The table that follows gathers 6 crystals of three elements together with their elastic constant C11, elastic constant C12, elastic constant C44 and density of states near the Fermi level. The values are not measured but calculated, with PBEsol as implemented in SIESTA.

| crystal | C11 (GPa) | C12 (GPa) | C44 (GPa) | DOS within 0.2 eV of the Fermi level (states/eV per atom) |
|---|---|---|---|---|
| La3InSi (Pm-3m) | 100 | 11 | 14.02 | 1.022 |
| YAg3B (Pm-3m) | 228 | 61 | 20.46 | 0.396 |
| ScAg3C (Pm-3m) | 217 | 90 | 31.38 | 0.828 |
| La3InC (Pm-3m) | 117 | 37 | 38.56 | 0.739 |
| LiGa2Ag (Heusler) | 69 | 72 | 44.51 | 0.288 |
| Zr4C3N (Pm-3m) | 525 | 104 | 169.34 | 0.196 |

No crystal in the table exceeds La3InSi in density of states near the Fermi level (1.022 states/eV per atom), and none falls below Zr4C3N (0.196 states/eV per atom). There is a tendency, though not a strict one, for the elastic constant C44 to decrease as the density of states near the Fermi level increases. A counterexample: ScAg3C (density of states near the Fermi level 0.828 states/eV per atom, elastic constant C44 31.38 GPa) and YAg3B (density of states near the Fermi level 0.396 states/eV per atom, elastic constant C44 20.46 GPa). The density of states near the Fermi level of ScAg3C is higher, yet its elastic constant C44 is higher.